Calculated formation energy and volume per atom: crystals of space group P4/mbm

Here 7 crystals of space group P4/mbm are listed with formation energy and volume per atom. These values were calculated in VASP 6.6.1 with PBE+U. The mean atomic mass is not a calculated result. It follows from the formula.

| crystal | formation energy (eV/atom) | mean atomic mass (u) | volume per atom (Å³) |
|---|---|---|---|
| Cs2RbMnF5 | -2.83 | 55.7 | 24.0 |
| Gd2CdPd2 | -0.75 | 128.0 | 23.1 |
| Eu2InNi2 | -0.18 | 107.2 | 22.9 |
| CsK2MnF7 | -2.91 | 36.3 | 17.8 |
| Gd2CoRh5B2 | -0.52 | 91.0 | 14.5 |
| Na3VF7 | -2.98 | 23.0 | 14.0 |
| SrDy2MnO5 | -3.21 | 60.8 | 13.4 |

The formation energy is highest for Eu2InNi2 (-0.18 eV/atom). It is lowest for SrDy2MnO5 (-3.21 eV/atom). The mean atomic mass and the formation energy tend to rise together in this table.

The tendency fails for SrDy2MnO5 and CsK2MnF7. The mean atomic mass is 60.8 u for SrDy2MnO5 and 36.3 u for CsK2MnF7. The formation energy is -3.21 eV/atom for SrDy2MnO5 and -2.91 eV/atom for CsK2MnF7, so that of SrDy2MnO5 is lower. The 3 crystals that contain manganese have a mean formation energy of -2.98 eV/atom. For the others the mean is -1.11 eV/atom.